**Calculated net spin moment per atom, bulk modulus and shear modulus of crystals that contain palladium**

Listed below are the calculated net spin moment per atom, bulk modulus and shear modulus of 6 crystals that contain palladium. All values come from PBEsol calculations carried out in VASP.

| crystal | net moment per atom (μB) | bulk modulus (GPa) | shear modulus (GPa) |
|---|---|---|---|
| MnFePdSi (F-43m) | 1.234 | 213.2 | 71.4 |
| FePdPt2 (P4/mmm) | 1.079 | 236.7 | 88.0 |
| CoNiPd (P3m1) | 0.921 | 215.6 | 95.6 |
| Cr2Pd5Pt (I4/mmm) | 0.637 | 207.4 | 91.8 |
| Mn3Pd (Cu3Au type) | 0.416 | 272.0 | 167.4 |
| NiPd3 (Cu3Au type) | 0.332 | 204.2 | 68.9 |

The highest shear modulus in the table belongs to Mn3Pd, at 167.4 GPa, and the lowest to NiPd3, at 68.9 GPa. The table shows a tendency for the bulk modulus to be higher in crystals whose shear modulus is higher. An exception is found in CoNiPd and FePdPt2: although the shear modulus of CoNiPd is higher (95.6 GPa against 88.0 GPa), its bulk modulus is lower than that of FePdPt2 (215.6 GPa against 236.7 GPa).